**Films that contain caesium: surface energy, net spin moment per atom and band gap**

Below are 7 films that contain caesium. Their surface energy, net spin moment per atom and band gap come from calculations with PBEsol in GPAW.

```
crystal            crystal structure    film  surface energy (J/m²)  net moment per atom (μB)  band gap (eV)
CsVBr3(11-20)               P6_3/mmc  14.9 Å                  0.145                       0.6            0.0
CsMnP(100)                    P4/nmm   5.7 Å                  0.604                       0.8            0.0
CsMn2P2(101)                  I4/mmm   7.3 Å                  0.975                       1.0            0.0
CsFe2SiAs(100)                  I4mm   3.7 Å                  1.044                       0.8            0.0
Cs2ScCoBr6(10-10)              P-3m1   6.6 Å                  0.102                       0.2            0.9
Cs2NiO2(110)                  I4/mmm  12.3 Å                  0.150                       0.4            1.0
CsKMnH6(110)                   F-43m  12.0 Å                  0.140                       0.3            1.9
```

The highest surface energy belongs to CsFe2SiAs(100), with 1.044 J/m². The lowest surface energy belongs to Cs2ScCoBr6(10-10), with 0.102 J/m². Crystals with a larger net spin moment per atom mostly have a higher surface energy as well. This is a trend, not a strict rule. The trend does not hold for CsVBr3(11-20) and Cs2NiO2(110). CsVBr3(11-20) has a net spin moment per atom of 0.6 μB and Cs2NiO2(110) one of 0.4 μB. Still, the surface energy of CsVBr3(11-20) is lower: 0.145 J/m² against 0.150 J/m².